Values of band gaps across crystals that contain indium

This table holds the band gaps for 8 crystals that contain indium. None of it is measured: the numbers were computed with LDA, using ABINIT 10.8.3. Before these calculations, all structures had been relaxed with PBEsol. We list the mean atomic mass for reference only, since it comes from the formula and not from the calculations.

| crystal | structure | mean atomic mass (u) | band gap (eV) |
|---|---|---|---|
| Al3InN4 | P-43m | 31.5 | 2.557 |
| Al3InP4 | P-43m | 40.0 | 1.644 |
| InAlN2 | P-4m2 | 42.5 | 1.191 |
| Sc3InC | Pm-3m | 52.3 | 0.000 |
| AlIn3N4 | P-43m | 53.4 | 0.559 |
| Al3InAs4 | P-43m | 61.9 | 1.163 |
| ZnIn2Se4 | I-4 | 87.3 | 0.803 |
| LiIn2Pt | Heusler | 107.9 | 0.000 |

If you sort by band gap, you will see the mean atomic mass fall as the band gap rises for most of the crystals, though not for every one. Take ZnIn2Se4 (band gap 0.803 eV, mean atomic mass 87.3 u) and Sc3InC (band gap 0.000 eV, mean atomic mass 52.3 u). The first has the larger band gap, but its mean atomic mass is higher, which goes against the trend.